## Table of crystals of space group C2/m that contain calcium with their computed mean nearest-neighbour distance and band gap

What you see in the table are the mean nearest-neighbour distance and band gap of 9 crystals of space group C2/m that contain calcium, calculated with r2SCAN using the unnamed code. The mean atomic mass is just the formula's atomic masses averaged, so it is not an output of the calculations. Keep in mind that a calculation of this kind cannot show whether each of these crystals can actually be made. Some of them exist only on paper.

| crystal | mean nearest-neighbour distance (Å) | band gap (eV) | mean atomic mass (u) |
|---|---|---|---|
| Ca2HfSnO6 | 2.1098 | 4.8 | 47 |
| Ca3Nb2O8 | 1.9441 | 4.7 | 33 |
| SrCa4O5 | 2.3784 | 4.1 | 33 |
| Ca2Mg4Te3S3 | 2.6950 | 1.9 | 55 |
| SrCaZn4P4 | 2.5399 | 1.1 | 51 |
| Ba2SrCaLi4Bi4 | 3.0610 | 0.7 | 106 |
| SrCa5 | 3.9590 | 0.0 | 48 |
| BaSr2Ca15 | 3.9562 | 0.0 | 51 |
| CaAu2Sn2 | 2.8380 | 0.0 | 134 |

Roughly speaking, the crystals with the larger mean nearest-neighbour distance are the ones with the smaller band gap, though there are exceptions. Ca2HfSnO6 and Ca3Nb2O8 go against the trend. Ca2HfSnO6 has the larger mean nearest-neighbour distance of the two (2.1098 Å versus 1.9441 Å), but its band gap of 4.8 eV is larger than the 4.7 eV we get for Ca3Nb2O8. Group the crystals into those that contain oxygen, 3 of them, and the others. The mean band gap is 4.5 eV for the first group and 0.6 eV for the second.